Calculated mean nearest-neighbour distance, surface energy and minimum direct gap of films with (110) faces

The table lists 11 films with (110) faces with their mean nearest-neighbour distance, surface energy and minimum direct gap. All values were calculated with PBEsol in Quantum ESPRESSO.

```
crystal      crystal structure    film  mean nearest-neighbour distance (Å)  surface energy (J/m²)  minimum direct gap (eV)
BeTe(110)          zinc blende  17.8 Å                                 2.41                  0.529                      2.0
CdTe(110)          zinc blende   4.6 Å                                 2.74                  0.233                      2.0
TiTaO4(110)             I4_1md   9.5 Å                                 1.90                  1.007                      0.4
CsKS(110)         half-Heusler  13.7 Å                                 3.24                  0.204                      1.9
ZnTe(110)          zinc blende   4.3 Å                                 2.56                  0.284                      2.3
Cu4SO(110)               P-43m   6.4 Å                                 1.92                  0.657                      1.0
ZrSiO4(110)           I4_1/amd   4.7 Å                                 1.73                  1.275                      4.1
HfTiO4(110)               C2/m   7.2 Å                                 1.88                  0.689                      3.5
SrF2(110)             fluorite  16.3 Å                                 2.45                  0.578                      5.6
ScN(110)             rock salt   9.5 Å                                 2.11                  2.866                      0.7
NbCoO4(110)               C2/m  10.8 Å                                 1.84                  1.031                      0.2
```

As a rule, the surface energy is lower where the mean nearest-neighbour distance is larger. The rule does not always hold. HfTiO4(110) and ScN(110) are a counterexample. With 2.11 Å against 1.88 Å, ScN(110) has the larger mean nearest-neighbour distance. But its surface energy is higher: 2.866 J/m², against 0.689 J/m² for HfTiO4(110). Group the crystals that contain tellurium. There are 3 of them, with a mean surface energy of 0.349 J/m². The others average 1.038 J/m².